## Results for crystals of three elements: mean nearest-neighbour distance, Fermi velocity and formation energy

The calculations used PBEsol as implemented in VASP. They were carried out for 14 crystals of three elements. The table gives the resulting mean nearest-neighbour distance, Fermi velocity and formation energy.

```
crystal	structure	mean nearest-neighbour distance (Å)	mean Fermi velocity (×10⁵ m/s)	formation energy (eV/atom)
AuSnBi	P3m1	2.794	10.669	-0.0805
Hf2VRh	P4/mmm	2.793	3.218	-0.4244
Ru2WMo	P4/mmm	2.723	5.245	0.0628
TaW2Mo	Cmm2	2.718	7.375	-0.0680
NbRuMo2	P4/mmm	2.711	3.830	0.0478
TiTaMo2	Pmmm	2.695	4.756	-0.0741
Ni2PdPt	Cmmm	2.596	2.591	-0.0370
AlInAs2	P-6m2	2.580	4.650	-0.0196
NiIr2Ru	P3m1	2.565	3.568	0.0693
NiRu2Mo	P2/m	2.528	2.878	0.2124
FeCoPd	P3m1	2.483	2.422	0.0992
Zr2BC	P4/mmm	2.378	6.844	-0.6470
Ni2AsP	P-6m2	2.352	5.649	-0.3908
ZnCo2C	Heusler	2.303	1.970	0.8599
```

ZnCo2C has the highest formation energy of the table, 0.8599 eV/atom. Zr2BC has the lowest, −0.6470 eV/atom. Where the Fermi velocity is higher, the formation energy is mostly lower. Ru2WMo and Hf2VRh go against this tendency. Ru2WMo has the higher Fermi velocity, 5.245 ×10⁵ m/s against 3.218 ×10⁵ m/s. Yet its formation energy is higher, 0.0628 eV/atom against −0.4244 eV/atom.